Minimum direct gap and formation energy of crystals of three elements

The table lists 15 crystals of three elements. For each one it gives the minimum direct gap and formation energy. All values were calculated with PBEsol+D3 in SIESTA.

```
crystal   structure  minimum direct gap (eV)  formation energy (eV/atom)
Ga2SeS       P6_3mc                     1.16                      −0.672
Al3SbAs2      I-4m2                     1.20                      −0.310
AlGa3P4       P-4m2                     1.52                      −0.439
LiInSe2        R-3m                     1.01                      −0.925
Al5InSb6       P31m                     0.94                      −0.103
BaIF         P4/nmm                     4.01                      −3.286
BaSrCl4      P4/mmm                     5.45                      −2.835
K2SiF6        Fm-3m                     7.68                      −3.368
BaSrO4         Cmmm                     2.43                      −2.164
In3Se2S          Cm                     0.37                      −0.562
InSbSe3         R3m                     0.57                      −0.434
Cd2TeSe      Pmn2_1                     0.52                      −0.382
LiIO4        I4_1/a                     1.01                      −0.627
B4Sb3As       I-42m                     0.87                       0.268
Cd3Te2S       I-4m2                     0.73                      −0.371
```

The formation energy is highest for B4Sb3As (0.268 eV/atom) and lowest for K2SiF6 (−3.368 eV/atom). Crystals with a higher formation energy tend to have a smaller minimum direct gap. Compare Al3SbAs2 (formation energy −0.310 eV/atom, minimum direct gap 1.20 eV) with In3Se2S (formation energy −0.562 eV/atom, minimum direct gap 0.37 eV). Al3SbAs2 has the higher formation energy, yet the larger minimum direct gap.